# Crystals that contain aluminium: band gaps

For 10 crystals that contain aluminium, the band gaps below were calculated with HSE06@PBE in GPAW. Before these calculations, each structure was relaxed with rVV10. Mean atomic mass comes from the formula, not from the calculations.

\begin{tabular}{lrrr}
\hline
crystal & structure & mean atomic mass (u) & band gap (eV) \\
\hline
AlB5N6 & P-62m & 13.76 & 5.191 \\
AlB3N4 & P-6m2 & 14.43 & 4.864 \\
AlB2N3 & Amm2 & 15.10 & 4.540 \\
AlBN2 & Pmma & 16.45 & 3.515 \\
AlBN2 & Amm2 & 16.45 & 4.147 \\
AlN & P6\_3/mmc & 20.49 & 2.927 \\
AlN & P-6m2 & 20.49 & 2.997 \\
AlB3P4 & Amm2 & 22.91 & 1.197 \\
Al2B2AsN3 & Pmm2 & 24.07 & 1.921 \\
AlB3As4 & Amm2 & 44.89 & 1.034 \\
\hline
\end{tabular}

Band gap and mean atomic mass mostly move in opposite directions here. Al2B2AsN3 runs against this: its band gap is larger than that of AlB3P4 (1.921 eV against 1.197 eV), but its mean atomic mass is higher (24.07 u against 22.91 u). The largest band gap belongs to AlB5N6, the smallest to AlB3As4.